# Computed volumes per atom across crystals that contain manganese

Calculations with PBEsol in VASP 6.6.1 give the volumes per atom of 9 crystals that contain manganese, collected in the table below. Of all the numbers in the table, only the mean atomic mass is fixed by the formula instead of calculated.

| crystal | volume per atom (Å³) | mean atomic mass (u) |
|---|---|---|
| MnN (I4/mmm) | 8.53 | 34.5 |
| MnCoNi5Pt (Immm) | 11.33 | 75.3 |
| Li2Nb3MnO8 (R3m) | 11.30 | 34.0 |
| Mn3Te2Se (P-3m1) | 20.45 | 83.2 |
| MnRu (WC type) | 11.96 | 78.0 |
| Mn4FeCuO8 (F-43m) | 9.69 | 33.4 |
| MnFeO2 (C2/m) | 9.92 | 35.7 |
| MnAl5Co2PtIr (Pm) | 12.44 | 69.5 |
| MnCoPt2 (P3m1) | 13.60 | 126.0 |

Looking at volume per atom alone, Mn3Te2Se leads with 20.45 Å³, and MnN trails with 8.53 Å³. As a rule, mean atomic mass and volume per atom rise together in this table. Not every pair fits. With a mean atomic mass of 34.5 u, MnN is ahead of Li2Nb3MnO8 at 34.0 u, but its volume per atom of 8.53 Å³ is smaller than the 11.30 Å³ of Li2Nb3MnO8. Not every crystal listed here is guaranteed to be makeable. Calculations of this kind cannot settle that, and some exist only on paper.